## Crystals that contain indium: volume per atom, density and formation energy

For 10 crystals that contain indium the table gives volume per atom, density and formation energy. The numbers were calculated with PBEsol, run in the unnamed plane-wave code.

```
crystal      structure  volume per atom (Å³)  density (g/cm³)  formation energy (eV/atom)
CrIn2TeO8         Cmmm                 11.75              6.3                     −1.4671
Y3AlInN5          Imm2                 12.98              6.1                     −1.1651
In3Ni2Cu          Cmmm                 17.12              8.5                     −0.1652
LiIn2        CdI2 type                 22.05              5.9                     −0.1681
In2Cu2Se3S          C2                 23.19              5.6                     −0.4333
MgIn2             Cmmm                 23.93              5.9                     −0.0423
AlIn3B2Sb6        C222                 27.32              5.7                      0.2270
Ga7InSb8         F-43m                 29.34              5.6                     −0.0926
Al3Ga4InSb8         Pm                 29.49              5.1                     −0.1065
Al3In3Sb5As       Pmm2                 30.59              5.0                     −0.1110
```

Crystals with a higher density tend to have a smaller volume per atom, though not in every case. The trend fails for AlIn3B2Sb6 and In2Cu2Se3S. AlIn3B2Sb6 leads in density, 5.7 g/cm³ to 5.6 g/cm³, and yet its volume per atom of 27.32 Å³ is larger than the 23.19 Å³ of In2Cu2Se3S. Write the mean atomic mass in u and the volume per atom in Å³. Their ratio, multiplied by 1.6605, is the density in g/cm³. The 4 crystals that contain antimony have a mean density of 5.3 g/cm³. For the others it is 6.4 g/cm³. The highest density belongs to In3Ni2Cu, at 8.5 g/cm³, and the lowest density to Al3In3Sb5As, at 5.0 g/cm³.